## Maximum zone-centre phonon frequency without LO shift, minimum direct gap and density for a set of crystals that contain aluminium

Below are maximum zone-centre phonon frequency without LO shift, minimum direct gap and density of 17 crystals that contain aluminium, calculated with PBEsol using the unnamed plane-wave code.

<table>
<tr><th>crystal</th><th>max. phonon at Γ, no LO shift (cm⁻¹)</th><th>minimum direct gap (eV)</th><th>density (g/cm³)</th></tr>
<tr><td>AlBP2 (P-4m2)</td><td>666</td><td>0.6</td><td>2.64</td></tr>
<tr><td>Al5InP6 (P31m)</td><td>444</td><td>2.1</td><td>2.85</td></tr>
<tr><td>AlB2N3 (P3m1)</td><td>1221</td><td>4.7</td><td>3.40</td></tr>
<tr><td>ScAl3O6 (R-3)</td><td>709</td><td>5.2</td><td>3.75</td></tr>
<tr><td>Al4GaAs4P (R3m)</td><td>435</td><td>1.2</td><td>3.79</td></tr>
<tr><td>Al2Ga2SbP3 (Amm2)</td><td>413</td><td>0.2</td><td>3.80</td></tr>
<tr><td>AlGaAg2S4 (I-4)</td><td>425</td><td>1.4</td><td>4.39</td></tr>
<tr><td>KNaAl2Te4 (I422)</td><td>335</td><td>1.5</td><td>4.40</td></tr>
<tr><td>GaAlAs2 (Pmc2_1)</td><td>359</td><td>1.0</td><td>4.50</td></tr>
<tr><td>Al3Ga2Sb5 (I-4m2)</td><td>333</td><td>0.6</td><td>4.76</td></tr>
<tr><td>AlGa2As3 (P3m1)</td><td>363</td><td>0.7</td><td>4.77</td></tr>
<tr><td>InAlSb2 (R3m)</td><td>306</td><td>0.4</td><td>5.03</td></tr>
<tr><td>AlInBN3 (P3m1)</td><td>1096</td><td>1.0</td><td>5.14</td></tr>
<tr><td>AlGaO3 (R-3)</td><td>703</td><td>4.2</td><td>5.27</td></tr>
<tr><td>AlGaCu2Te2Se2 (C2)</td><td>325</td><td>0.4</td><td>5.50</td></tr>
<tr><td>Al3In2N5 (Immm)</td><td>717</td><td>2.1</td><td>6.22</td></tr>
<tr><td>Hf2NbAlO8 (I-4)</td><td>797</td><td>3.3</td><td>8.03</td></tr>
</table>

The highest density in the table belongs to Hf2NbAlO8, at 8.03 g/cm³, and the lowest to AlBP2, at 2.64 g/cm³. In this table, density and minimum direct gap show no clear relation. A mean density of 3.27 g/cm³ holds for the 4 crystals that contain phosphorus, against 5.01 g/cm³ for the rest.